For 6 crystals that contain nitrogen, the densities of states near the Fermi level were calculated with HISS, using the unnamed code, and the results are collected in the following table. These calculations start from structures that had already been relaxed with r2SCAN. Of the quantities listed, only the mean atomic mass is independent of the calculations, since it is fixed by the formula.

```
crystal           mean atomic mass (u)  DOS within 0.2 eV of the Fermi level (states/eV per atom)
Ta2CN (Cmc2_1)                    97.0                                                      0.429
Hf2Ti2C3N (R-3m)                  62.8                                                      0.157
Sc2HfN3 (P-3m1)                   51.7                                                      0.140
Sc2ZrN3 (P-3m1)                   37.2                                                      0.133
Sc2TiN3 (P-3m1)                   30.0                                                      0.168
HfN (NiAs type)                   96.2                                                      0.213
```

The table shows a broad tendency for the density of states near the Fermi level to follow the mean atomic mass: where the mean atomic mass is higher, the density of states near the Fermi level is usually higher too. Sc2HfN3 departs from this trend. Its mean atomic mass is higher than that of Sc2TiN3 (51.7 u against 30.0 u), yet its density of states near the Fermi level is lower (0.140 states/eV per atom against 0.168 states/eV per atom).